Using UPET 0.3.1, PET-OMAD-S calculations were carried out for 10 crystals that contain nitrogen. The table holds their calculated maximum zone-centre phonon frequency without LO shift, formation energy and bulk modulus.

| crystal | structure | max. phonon at Γ, no LO shift (cm⁻¹) | formation energy (eV/atom) | bulk modulus (GPa) |
|---|---|---|---|---|
| ZrSn5N8 | F-43m | 774.58 | -0.2062 | 179.1 |
| Si4GeCN8 | R3m | 992.60 | -0.4928 | 211.0 |
| Zr3HfN4 | Pm-3m | 513.60 | -1.9655 | 248.8 |
| ZrNb2CN2 | P3m1 | 620.93 | -1.2090 | 265.2 |
| Nb5C2N3 | R-3m | 653.63 | -0.9937 | 282.8 |
| ZrHf3CN3 | R3m | 631.48 | -1.7583 | 249.6 |
| AlGa2BN4 | Cm | 814.46 | -0.7884 | 210.6 |
| NbZn2BiN4 | Pm | 864.58 | -0.1244 | 131.0 |
| Al4SbP2N | Pmm2 | 614.82 | -0.4994 | 84.6 |
| Ta2WN3 | P-62m | 702.21 | -1.0972 | 317.3 |

The bulk modulus mostly fell as the formation energy rose across the table. Nb5C2N3 and Zr3HfN4 went against this tendency. Nb5C2N3 had the higher formation energy (-0.9937 eV/atom against -1.9655 eV/atom), yet its bulk modulus (282.8 GPa) was higher than that of Zr3HfN4 (248.8 GPa). Si4GeCN8 and Al4SbP2N had nearly the same formation energy (-0.4928 eV/atom and -0.4994 eV/atom) but clearly different bulk moduli (211.0 GPa and 84.6 GPa).